Table of work function and density of states near the Fermi level for films that contain platinum

We calculated work function and density of states near the Fermi level for 7 films that contain platinum. The method was WC. The program was GPAW. The results are listed below. Geometries were taken from a PBEsol relaxation done beforehand.

| crystal | crystal structure | film | work function (eV) | DOS within 0.2 eV of the Fermi level (states/eV per atom) |
|---|---|---|---|---|
| PtSn2(111) | – | 11 Å, Sn at the surface | 4.212 | 0.4 |
| PdPtTe2(11-20) | P-3m1 | 10.5 Å | 4.676 | 0.6 |
| PdPtSi2(100) | Pmn2_1 | 7.1 Å | 4.844 | 0.4 |
| In4AuPt(110) | – | 9 Å, Pt at the surface | 4.345 | 0.5 |
| AuPt2(111) | – | 14 Å, Au at the surface | 5.435 | 1.2 |
| HfNi2Pt2W(100) | – | 8 Å, Pt at the surface | 5.170 | 0.9 |
| Fe3Pt(111) | Cu3Au type | 8.5 Å | 4.945 | 1.3 |

The densities of states near the Fermi level mostly follow the work functions. A crystal with a larger work function usually has a higher density of states near the Fermi level. Compare PdPtSi2(100) with In4AuPt(110). The work function of PdPtSi2(100), 4.844 eV, is larger than the 4.345 eV of In4AuPt(110). The density of states near the Fermi level of PdPtSi2(100), 0.4 states/eV per atom, is lower than the 0.5 states/eV per atom of In4AuPt(110). This goes against the tendency. The work function ranges from 4.212 eV for PtSn2(111) to 5.435 eV for AuPt2(111).